# Calculated density and mean nearest-neighbour distance for crystals of four elements

The following table contains calculated values: the density and mean nearest-neighbour distance of 18 crystals of four elements, obtained with SevenNet-l3i5 in SevenNet. The mean atomic mass is not a result of the calculations. It follows directly from the chemical formula.

```
crystal              density (g/cm³)  mean nearest-neighbour distance (Å)  mean atomic mass (u)
Mg4NbAlO8 (I-4)                3.147                               1.8713                 24.65
ScAlGaN3 (Cmmm)                5.046                               2.0739                 30.61
HfTaAl3C4 (P-6m2)              7.812                               2.0834                 54.27
YGaIn2N4 (Pm)                  5.986                               2.0883                 55.54
Sc2AlGaN4 (Cm)                 4.803                               2.1185                 30.33
K2TaNbO6 (P4mm)                5.561                               2.1288                 44.80
Rb3KNi2O4 (Amm2)               3.464                               2.1698                 47.69
HfRuSn2O6 (P4/mmm)             7.624                               2.1703                 61.30
Sc4AlInN6 (C2/m)               4.971                               2.1931                 33.81
ZnCuSeS (P3m1)                 4.886                               2.3184                 59.99
Cu2ZnSnS4 (I-4)                4.473                               2.3415                 54.93
Ga6SbAs3P2 (Cm)                4.856                               2.4423                 68.90
Mg2Zn2Se3S (Pm)                3.811                               2.4552                 56.04
CuPtTeS (I-4m2)                9.304                               2.4731                104.57
Ti6NbCo16Mo (I-42m)            7.981                               2.4791                 59.12
ScGeSbS4 (I-4m2)               3.937                               2.6190                 52.51
GaInSbAs (R3m)                 5.258                               2.6625                 95.31
CuAg2PtSn2 (Immm)             10.183                               2.7684                118.63
```

The largest mean nearest-neighbour distance is found for CuAg2PtSn2 and the smallest for Mg4NbAlO8. In general, a higher mean atomic mass goes together with a larger mean nearest-neighbour distance. Compare HfRuSn2O6 with ScGeSbS4. The mean atomic mass is higher for HfRuSn2O6 (61.30 u, against 52.51 u), while the mean nearest-neighbour distance of HfRuSn2O6 is smaller (2.1703 Å, against 2.6190 Å).